Here we have 10 crystals of space group I-4m2. For each one, the elastic constant C12, elastic constant C13 and formation energy were calculated with PBE in VASP.

```json
[
  {"crystal": "Al2Ga3Sb2As3", "C12 (GPa)": 19.2, "C13 (GPa)": 39, "formation energy (eV/atom)": -0.27},
  {"crystal": "Si2Ge3Sn", "C12 (GPa)": 16.6, "C13 (GPa)": 39, "formation energy (eV/atom)": 0.07},
  {"crystal": "AlIn2As3", "C12 (GPa)": 22.6, "C13 (GPa)": 41, "formation energy (eV/atom)": -0.31},
  {"crystal": "Cd3Se2S", "C12 (GPa)": 28.0, "C13 (GPa)": 42, "formation energy (eV/atom)": -0.62},
  {"crystal": "Mg5Se3S2", "C12 (GPa)": 26.8, "C13 (GPa)": 43, "formation energy (eV/atom)": -1.31},
  {"crystal": "AlGa2As3", "C12 (GPa)": 21.0, "C13 (GPa)": 44, "formation energy (eV/atom)": -0.39},
  {"crystal": "Si4SnC5", "C12 (GPa)": 24.1, "C13 (GPa)": 119, "formation energy (eV/atom)": 0.01},
  {"crystal": "LuTaO4", "C12 (GPa)": 93.4, "C13 (GPa)": 120, "formation energy (eV/atom)": -3.27},
  {"crystal": "TiSi4C5", "C12 (GPa)": 32.2, "C13 (GPa)": 128, "formation energy (eV/atom)": -0.18},
  {"crystal": "Hf2SiSnO8", "C12 (GPa)": 147.8, "C13 (GPa)": 134, "formation energy (eV/atom)": -2.75}
]
```

Si2Ge3Sn has the highest formation energy here, 0.07 eV/atom. LuTaO4 has the lowest, -3.27 eV/atom. Now compare the elastic constant C12 with the formation energy. Crystals whose elastic constant C12 is higher mostly have a lower formation energy. This is a tendency, not a strict rule. TiSi4C5 and AlGa2As3 break the pattern. The elastic constant C12 of TiSi4C5 is higher: 32.2 GPa against 21.0 GPa. But its formation energy is higher: -0.18 eV/atom against -0.39 eV/atom.